**Band gap, mean nearest-neighbour distance and effective hole mass of crystals of space group P-3m1 from calculation**

We calculated the band gap, mean nearest-neighbour distance and effective hole mass of 13 crystals of space group P-3m1 with PBE+D3(BJ), using CP2K 2026.2, and collect the results in the table below. The column for the mean atomic mass contains values derived from the chemical formulae, not from the calculations. Band gaps calculated with PBE+D3(BJ) are usually smaller than measured ones.

| crystal | band gap (eV) | mean atomic mass (u) | mean nearest-neighbour distance (Å) | hole mass (mₑ) |
|---|---|---|---|---|
| Sb2O3 | 0.3 | 58.3 | 2.3126 | 0.89 |
| Ga2TeSe | 0.5 | 86.5 | 2.5172 | 0.17 |
| As2O3 | 0.8 | 39.6 | 2.1679 | 0.95 |
| BaAg2S2 | 0.8 | 83.4 | 2.7479 | 0.34 |
| Mg3As2 | 0.9 | 44.6 | 2.6715 | 0.16 |
| Bi2O3 | 1.0 | 93.2 | 2.4198 | 1.13 |
| CdH2O2 | 1.6 | 29.3 | 1.2497 | 1.18 |
| RbAgI2 | 2.1 | 111.8 | 3.2259 | 0.84 |
| BaNa2S2 | 2.9 | 49.5 | 2.8921 | 0.90 |
| Cs5RbI6 | 3.9 | 126.0 | 3.8165 | 1.30 |
| CaH2O2 | 4.2 | 14.8 | 1.2560 | 1.26 |
| Cs5RbBr6 | 4.4 | 102.5 | 3.6065 | 1.73 |
| Cs5RbF6 | 5.4 | 72.0 | 2.9861 | 3.24 |

A larger effective hole mass is, for most of the crystals, accompanied by a larger band gap. Comparing Sb2O3 and Mg3As2 shows a deviation from this behaviour, since Sb2O3 combines a larger effective hole mass (0.89 mₑ against 0.16 mₑ) with a band gap that is smaller (0.3 eV against 0.9 eV). A further exception concerns As2O3 and RbAgI2: As2O3 has the larger effective hole mass (0.95 mₑ against 0.84 mₑ), yet its band gap of 0.8 eV is smaller than the 2.1 eV found for RbAgI2. The band gap shows no monotonic trend along As2O3 0.8 eV, Sb2O3 0.3 eV, Bi2O3 1.0 eV, although only one element changes, descending through its group. A comparison of Sb2O3 and BaNa2S2 reveals a clear difference in band gap (0.3 eV and 2.9 eV) despite nearly equal values of the effective hole mass (0.89 mₑ and 0.90 mₑ). For the 3 crystals that contain caesium, we obtain a mean band gap of 4.6 eV, while the rest average 1.5 eV.